**Density of states near the Fermi level, formation energy and mean nearest-neighbour distance of crystals of space group P4mm**

For 7 crystals of space group P4mm, the table gives the density of states near the Fermi level, formation energy and mean nearest-neighbour distance as obtained from PBEsol calculations carried out with VASP. The mean atomic mass is simply obtained from the formula, whereas the other values come from the calculations.

| crystal | mean atomic mass (u) | DOS within 0.2 eV of the Fermi level (states/eV per atom) | formation energy (eV/atom) | mean nearest-neighbour distance (Å) |
|---|---|---|---|---|
| CrSeO6 | 28.37 | 0.26 | -0.79 | 1.6800 |
| TiSbO3 | 43.52 | 0.35 | -2.07 | 1.9612 |
| MnFe6PdPt2 | 88.66 | 0.89 | -0.04 | 2.5217 |
| Mg2ZnHgS4 | 55.35 | 0.09 | -0.84 | 2.5445 |
| HfTiCu3 | 83.40 | 0.51 | -0.13 | 2.5973 |
| AlGaPdPt | 99.55 | 0.39 | -0.74 | 2.6369 |
| CuAu2Sn | 144.05 | 0.28 | -0.05 | 2.6517 |

Of the crystals listed, MnFe6PdPt2 has the highest formation energy, -0.04 eV/atom, and TiSbO3 the lowest, -2.07 eV/atom. As a rule, though not always, a crystal with a higher formation energy also has a higher mean atomic mass. An exception is found in CrSeO6 and TiSbO3, where the crystal with the higher formation energy, CrSeO6 (-0.79 eV/atom against -2.07 eV/atom), has the lower mean atomic mass, 28.37 u against 43.52 u.